Calculated work function and density of states near the Fermi level for films that contain zirconium

For 12 films that contain zirconium I calculated the work function and density of states near the Fermi level with PBEsol, using SIESTA 5.4.2, and collected the results below. Before these calculations, the structures had been relaxed with PBE.

| crystal | crystal structure | film | work function (eV) | DOS within 0.2 eV of the Fermi level (states/eV per atom) |
|---|---|---|---|---|
| ZrHf2CN2(001) | I4/mmm | 13.9 Å | 2.481 | 0.253 |
| ZrNi(001) | Cmcm | 6.1 Å | 3.307 | 1.079 |
| Zr2VN3(10-10) | – | 8 Å, V at the surface | 3.152 | 0.612 |
| Zr2AlN(10-10) | P6_3/mmc | 11.3 Å | 3.288 | 0.663 |
| Zr2NbN3(10-10) | P-3m1 | 5.6 Å | 3.241 | 0.636 |
| ZrNiGe2(100) | Pmn2_1 | 5.9 Å | 4.091 | 0.584 |
| ZrTiSi4(010) | Amm2 | 7.2 Å | 4.182 | 0.679 |
| Zr2TiNbN4(010) | C2/m | 6.3 Å | 2.736 | 0.493 |
| ZrTiN2(110) | P4/mmm | 4.5 Å | 1.998 | 0.466 |
| ZrHf2MoC4(010) | C2/m | 8.1 Å | 3.259 | 0.340 |
| ZrTiSi2(010) | Pmc2_1 | 10.4 Å | 3.516 | 0.735 |
| ZrN(110) | rock salt | 9.8 Å | 2.355 | 0.324 |

The highest density of states near the Fermi level belongs to ZrNi(001) (1.079 states/eV per atom), the lowest to ZrHf2CN2(001) (0.253 states/eV per atom). On the whole, density of states near the Fermi level goes up with work function: where the work function is larger, the density of states near the Fermi level tends to be higher too. ZrNiGe2(100) and Zr2AlN(10-10) go against this. ZrNiGe2(100) has the larger work function of the two (4.091 eV against 3.288 eV), yet its density of states near the Fermi level is lower: 0.584 states/eV per atom against 0.663 states/eV per atom. The work function hardly differs between ZrNi(001) (3.307 eV) and Zr2AlN(10-10) (3.288 eV), yet the density of states near the Fermi level does: 1.079 states/eV per atom against 0.663 states/eV per atom.